Formation energy, maximum zone-centre phonon frequency without LO shift and density of states near the Fermi level, computed for crystals of three elements

For 13 crystals of three elements, this entry gives formation energy, maximum zone-centre phonon frequency without LO shift and density of states near the Fermi level as obtained from PBEsol calculations in VASP 6.6.1.

| crystal | structure | formation energy (eV/atom) | max. phonon at Γ, no LO shift (cm⁻¹) | DOS within 0.2 eV of the Fermi level (states/eV per atom) |
|---|---|---|---|---|
| Zn2PBr | P-6m2 | −0.1145 | 192.8 | 0.1 |
| Hf3TaC4 | Pm-3m | −0.9653 | 604.5 | 0.2 |
| IrWO4 | Cmmm | −1.4494 | 752.6 | 0.3 |
| CoPdSi2 | Pmc2_1 | −0.6464 | 437.6 | 0.3 |
| HfAlCu2 | Heusler | −0.3493 | 263.3 | 0.3 |
| CoPtSn4 | P4/mmm | −0.3146 | 186.9 | 0.3 |
| NiAuSi4 | P4/mmm | −0.1066 | 350.0 | 0.4 |
| LiGaPd2 | Heusler | −0.6995 | 418.3 | 0.4 |
| CaLiSn2 | F-43m | −0.3266 | 235.8 | 0.5 |
| Sc3GaO | Pm-3m | −1.6251 | 534.5 | 0.6 |
| TaNbW2 | P2/m | −0.0615 | 248.6 | 0.7 |
| LuGa2Ni2 | I4/mmm | −0.5361 | 269.8 | 0.7 |
| Zr2RuB | P6_3/mmc | −0.2302 | 517.9 | 0.9 |

The maximum zone-centre phonon frequency without LO shift and the formation energy mostly move in opposite directions in this table. Against the trend, NiAuSi4 combines a higher maximum zone-centre phonon frequency without LO shift than CaLiSn2 (350.0 cm⁻¹ versus 235.8 cm⁻¹) with a higher formation energy (−0.1066 eV/atom versus −0.3266 eV/atom).

Another exception is formed by Zr2RuB and LuGa2Ni2, since Zr2RuB combines the higher maximum zone-centre phonon frequency without LO shift (517.9 cm⁻¹, versus 269.8 cm⁻¹ for LuGa2Ni2) with a formation energy that is higher (−0.2302 eV/atom, versus −0.5361 eV/atom). Between CoPtSn4, at 186.9 cm⁻¹, and IrWO4, at 752.6 cm⁻¹, lie all other maximum zone-centre phonon frequencies without LO shift of the table.